For 8 crystals that contain titanium, the Drude plasma energy, product of resistivity and mean free path and Poisson's ratio have been calculated with PBE, using VASP. The results are collected in the table below.

| crystal | structure | Drude plasma energy (eV) | resistivity × mean free path (×10⁻¹⁶ Ω m²) | Poisson's ratio |
|---|---|---|---|---|
| HfTiB4 | Immm | 4.026 | 22.315 | 0.1294 |
| TiNbC2 | P4/mmm | 5.856 | 9.635 | 0.2005 |
| TiAl3 | Cu3Au type | 5.894 | 9.311 | 0.2320 |
| Ti2AlCu | Pmmm | 4.532 | 9.076 | 0.3032 |
| TiMo3 | Cmmm | 6.434 | 7.001 | 0.3185 |
| TiW2 | I4/mmm | 6.139 | 6.890 | 0.3747 |
| TiVC | R3m | 4.119 | 9.144 | 0.3797 |
| TiGe | rock salt | 2.305 | 34.830 | 0.3867 |

Among all entries, the Poisson's ratio is highest for TiGe, with 0.3867, and lowest for HfTiB4, with 0.1294. A comparison of Poisson's ratio and product of resistivity and mean free path across the table reveals no clear trend. For TiVC and TiGe, the Poisson's ratios agree closely, at 0.3797 and 0.3867, whereas the products of resistivity and mean free path, 9.144 ×10⁻¹⁶ Ω m² and 34.830 ×10⁻¹⁶ Ω m², are clearly distinct.